# Density of states near the Fermi level, net spin moment per atom and degree of spin polarisation near the Fermi level in crystals of three elements

The density of states near the Fermi level, net spin moment per atom and degree of spin polarisation near the Fermi level shown here were calculated for 7 crystals of three elements with VASP 6.6.1 at the r2SCAN level.

```
crystal       structure  DOS within 0.2 eV of the Fermi level (states/eV per atom)  net moment per atom (μB)  degree of spin polarisation (%)
AlCoAg     half-Heusler                                                       0.95                     0.606                               60
In2NiO4          I4/mmm                                                       0.10                     0.242                               27
Co3Au3Sn2          R-3m                                                       0.53                     0.587                               48
CoBiO3              R3m                                                       0.62                     0.458                               63
MnAlGe           P4/nmm                                                       0.33                     0.791                               46
Co4NiGe           P-6m2                                                       0.97                     1.162                               63
CeAl2Ni            Cmcm                                                       1.62                     0.205                               69
```

The highest density of states near the Fermi level belongs to CeAl2Ni with 1.62 states/eV per atom, the lowest density of states near the Fermi level to In2NiO4 with 0.10 states/eV per atom. In general, the degree of spin polarisation near the Fermi level increases with the density of states near the Fermi level, though not in every case. Compare AlCoAg and CoBiO3. With 0.95 states/eV per atom, the density of states near the Fermi level of AlCoAg is higher than the 0.62 states/eV per atom of CoBiO3, yet its degree of spin polarisation near the Fermi level, 60 %, is lower than 63 %.